The table lists the mean nearest-neighbour distance, ionisation energy and electron affinity of 6 films that contain palladium, all calculated with PBEsol in GPAW.

```
crystal,crystal structure,film,mean nearest-neighbour distance (Å),ionisation energy (eV),electron affinity (eV)
Rb2PdC2(11-20),P-3m1,5.3 Å,2.06,1.607,0.61
PdS2(010),Pbca,5.6 Å,2.16,5.551,4.90
Sr2PdO3(001),Immm,19.1 Å,2.17,2.808,2.62
PdSeS(100),Pca2_1,5.8 Å,2.28,5.375,4.66
PdPtSe4(010),P2_1/c,8.9 Å,2.38,4.781,4.48
Rb2PdCl6(111),Fm-3m,22.7 Å,2.57,6.663,5.42
```

Ranking the crystals by ionisation energy and by electron affinity gave the same sequence in every place.